# Iron-doped crystals that contain oxygen: distance to the site's neighbours, change in volume per atom and substitution energy

The following 13 iron-doped crystals that contain oxygen were calculated with PBE, using VASP. For each crystal the table shows the distance to the site's neighbours, change in volume per atom and substitution energy.

\begin{tabular}{lrrrrr}
\hline
crystal & crystal structure & defect & mean distance to neighbours (Å) & change in volume (\%) & substitution energy (eV) \\
\hline
LiTi2O4 & spinel & Fe-doped, cell of 28 atoms & 1.995 & 0.9 & 3.760 \\
VO & I4/mmm & Fe-doped, cell of 32 atoms & 2.193 & 0.7 & 1.137 \\
MgZnCdO3 & P3m1 & Fe-doped, cell of 24 atoms & 2.165 & 0.4 & 1.096 \\
CoCO3 & R-3c & Fe-doped, cell of 40 atoms & 2.122 & 0.4 & -0.394 \\
MgZn3Cd2O6 & P3m1 & Fe-doped, cell of 36 atoms & 1.960 & 0.3 & 0.974 \\
Mg2Zn3O5 & Cm & Fe-doped, cell of 30 atoms & 1.995 & 0.3 & 1.364 \\
MgO & rock salt & Fe-doped, cell of 54 atoms & 2.162 & 0.3 & 4.198 \\
MgZn2CdO4 & Cm & Fe-doped, cell of 32 atoms & 1.986 & 0.2 & 1.074 \\
MgZn3O4 & I-42m & Fe-doped, cell of 32 atoms & 1.987 & 0.2 & 1.260 \\
Zn2CdO3 & P3m1 & Fe-doped, cell of 36 atoms & 1.949 & 0.0 & 0.648 \\
MnO2 & P4\_2nm & Fe-doped, cell of 36 atoms & 1.882 & -0.3 & 1.517 \\
SrTiO3 & P4mm & Fe-doped, cell of 30 atoms & 1.928 & -2.1 & 6.323 \\
TiIrO4 & Cmmm & Fe-doped, cell of 24 atoms & 1.917 & -2.2 & -1.262 \\
\hline
\end{tabular}

Crystals with a larger distance to the site's neighbours mostly have a larger change in volume per atom as well, though this is a tendency and not a strict rule. Compare Fe-doped MgZnCdO3 with Fe-doped LiTi2O4. Although Fe-doped MgZnCdO3 has the larger distance to the site's neighbours (2.165 Å versus 1.995 Å), its change in volume per atom of 0.4 % is smaller than the 0.9 % of Fe-doped LiTi2O4. Fe-doped VO has the largest distance to the site's neighbours in the table (2.193 Å), and Fe-doped MnO2 the smallest (1.882 Å).

We treat only neutral defects, and the defect energies assume that atoms are exchanged with the pure elements.